**Crystals that contain bromine: elastic constant C12, effective hole mass and formation energy**

Let's look at 10 crystals that contain bromine. We use GPAW with PBEsol to calculate their elastic constant C12, effective hole mass and formation energy, and the table sums them up. The formula alone fixes the mean atomic mass, so that column needs no calculation.

| crystal | C12 (GPa) | hole mass (mₑ) | mean atomic mass (u) | formation energy (eV/atom) |
|---|---|---|---|---|
| CuBr (zinc blende) | 50 | 0.4 | 71.72 | −0.333 |
| Cu2BrCl (P3m1) | 50 | 0.5 | 60.61 | −0.369 |
| LiCrPBr (P3m1) | 39 | 1.2 | 42.45 | −0.640 |
| Tl2IBr (P4/mmm) | 23 | 0.3 | 153.89 | −0.792 |
| Tl3IBr2 (P-6m2) | 16 | 0.3 | 149.97 | −0.816 |
| TlPbBr3 (cubic perovskite) | 6 | 0.1 | 130.26 | −0.846 |
| Tl2BrF (P4/mmm) | 26 | 0.3 | 126.92 | −1.074 |
| KPbBr3 (cubic perovskite) | 6 | 0.1 | 97.20 | −1.290 |
| Cs2TeBr3Cl3 (R3m) | 7 | 1.7 | 82.16 | −1.338 |
| Cs2NaBr3 (P-3m1) | 10 | 1.3 | 88.09 | −1.800 |

The table shows a clear tendency. Crystals whose elastic constant C12 is higher mostly have a formation energy that is higher too. Compare Cs2NaBr3 with TlPbBr3. With 10 GPa against 6 GPa, Cs2NaBr3 has the higher elastic constant C12, yet its formation energy of −1.800 eV/atom comes out lower than the −0.846 eV/atom we find for TlPbBr3. Now look at Tl2BrF and Tl3IBr2, which give another exception. The elastic constant C12 of Tl2BrF is higher (26 GPa versus 16 GPa), but its formation energy comes out lower than that of Tl3IBr2 (−1.074 eV/atom versus −0.816 eV/atom).